Listed here are 6 crystals that contain arsenic with their extinction coefficient at 193 nm and refractive index at 193 nm, calculated with r2SCAN (shifted to the evGW0@r2SCAN gap) in VASP.

| crystal | structure | extinction coefficient at 193 nm | refractive index at 193 nm |
|---|---|---|---|
| Sc2In2As3F3 | C2 | 1.5 | 1.38 |
| Mg2AsP7 | P1 | 2.5 | 2.59 |
| MgAs4 | P2_1/c | 2.6 | 1.64 |
| MgAs2P2 | P2_1/c | 2.7 | 2.21 |
| MgAs3P | Pc | 2.7 | 1.88 |
| AlGa4In3As8 | Pm | 2.9 | 1.74 |

The extinction coefficient at 193 nm shows no clear trend with the refractive index at 193 nm. The highest extinction coefficient at 193 nm in the table is that of AlGa4In3As8, 2.9. The lowest is that of Sc2In2As3F3, 1.5.